Table of elastic constant C12, Young's modulus and elastic constant C11 for crystals of four elements

Below, the elastic constant C12, Young's modulus and elastic constant C11 are listed for 9 crystals of four elements. These values were obtained from calculations with SOGGA in VASP.

```
crystal     structure  C12 (GPa)  Young's modulus (GPa)  C11 (GPa)
Mg2GaAgSe4      I-42m         50                     42      68.33
Mg2AlCuSe4      I-42m         52                     51      73.40
MgZn2SeS2       I-4m2         35                     68     111.85
In4SeC2S          I-4         69                     94     118.02
Zn2BeSeS2       I-4m2         37                     98     139.09
Al4SeC2S          I-4         82                    158     169.73
Zr2SiGeO8       I-4m2         78                    242     379.83
Hf2SiGeO8       I-4m2         83                    262     411.56
YSc2InN4       P4/mmm        105                    321     362.15
```

- The elastic constant C11 ranges from 68.33 GPa for Mg2GaAgSe4 to 411.56 GPa for Hf2SiGeO8.
- Where the Young's modulus is higher, the elastic constant C11 is mostly higher too.
- Against this tendency, YSc2InN4 has a higher Young's modulus than Zr2SiGeO8 (321 GPa against 242 GPa) and still a lower elastic constant C11 (362.15 GPa against 379.83 GPa).
- The mean elastic constant C11 is 113.40 GPa among the 6 crystals that contain selenium and 384.51 GPa among the others.